## Net spin moment per atom, shear modulus, band gap and Poisson's ratio of crystals that contain chromium

The table lists the net spin moment per atom, shear modulus, band gap and Poisson's ratio of 6 crystals that contain chromium, calculated with rVV10 in the unnamed code.

| crystal | structure | net moment per atom (μB) | shear modulus (GPa) | band gap (eV) | Poisson's ratio |
|---|---|---|---|---|---|
| CrCoCuS4 | P222 | 0.28 | 14.6 | 0.00 | 0.2993 |
| CrCo2S4 | P-42m | 0.26 | 15.5 | 0.00 | 0.3151 |
| VCrTe4 | P-3m1 | 0.61 | 15.9 | 0.00 | 0.3203 |
| Cr2SiGeTe6 | R3 | 0.60 | 17.4 | 0.36 | 0.2690 |
| Cr2SiGeSe6 | R3 | 0.60 | 19.8 | 0.71 | 0.2773 |
| Cr2SiGeS6 | R3 | 0.60 | 23.3 | 0.63 | 0.2725 |

The band gap does not change monotonically along Cr2SiGeS6 0.63 eV, Cr2SiGeSe6 0.71 eV, Cr2SiGeTe6 0.36 eV, although only one element is replaced by the next one down its group. For the majority of entries, a larger band gap is accompanied by a higher shear modulus.

Cr2SiGeSe6 and Cr2SiGeS6 depart from this tendency. Cr2SiGeSe6 has the larger band gap (0.71 eV against 0.63 eV), yet its shear modulus (19.8 GPa) is lower than that of Cr2SiGeS6 (23.3 GPa). The mean band gap is 0.57 eV among the 3 crystals that contain germanium and 0.00 eV among the remainder.